The data set covers 13 crystals of space group P-3m1. Their volumes per atom are computed values, from PBE calculations run in VASP. Mean atomic masses are included for reference and are derived from the formulae, not from the calculations. Volumes from PBE tend to be slightly too large, which makes the densities slightly too low.

| crystal | volume per atom (Å³) | mean atomic mass (u) |
|---|---|---|
| TaSi | 17.1 | 104.5 |
| Hg2S3 | 21.9 | 99.5 |
| Mo | 16.1 | 96.0 |
| Cd2Se5 | 28.1 | 88.5 |
| Ge2Sb2S | 23.7 | 84.2 |
| Ta2SiN2 | 13.6 | 83.6 |
| LiRh2 | 13.9 | 70.9 |
| Nb3Si2 | 17.9 | 67.0 |
| BeCd3S4 | 18.8 | 59.3 |
| Nb2Cl3 | 23.1 | 58.4 |
| Al3Ga3N2 | 13.3 | 39.8 |
| Ca2Al2O | 19.8 | 30.0 |
| Mg2Si3 | 20.0 | 26.6 |

Cd2Se5 has the largest volume per atom of all entries, at 28.1 Å³. At the other end is Al3Ga3N2, with 13.3 Å³. Sorting by volume per atom does not bring the values of mean atomic mass into any recognisable order.